The following table holds the ionisation energy, electron affinity and band gap of 6 films that contain sulfur. The values come from calculations in the unnamed code with r2SCAN. The structures used here come from a prior relaxation with LDA.

```
crystal             crystal structure    film  ionisation energy (eV)  electron affinity (eV)  band gap (eV)
Cu2SnS3(010)                       Cc  11.3 Å                     4.9                    4.65          0.238
In2S3(11-20)                      R-3  12.9 Å                     6.9                    5.32          1.555
MgSnTeS(11-20)                    R3m   6.1 Å                     5.0                    3.29          1.706
Mg2CdHg2Te3S2(010)                 Cm   8.7 Å                     5.8                    3.78          2.060
Zr2SN2(11-20)                P6_3/mmc   5.4 Å                     6.4                    4.71          1.731
Y4Te4SeS(100)                    Imm2   8.9 Å                     4.3                    3.47          0.832
```

In most cases, a larger electron affinity goes with a higher ionisation energy. The tendency does not hold for Cu2SnS3(010) compared with MgSnTeS(11-20). Although the electron affinity of Cu2SnS3(010) is larger, at 4.65 eV against 3.29 eV, its ionisation energy of 4.9 eV is lower than the 5.0 eV of MgSnTeS(11-20).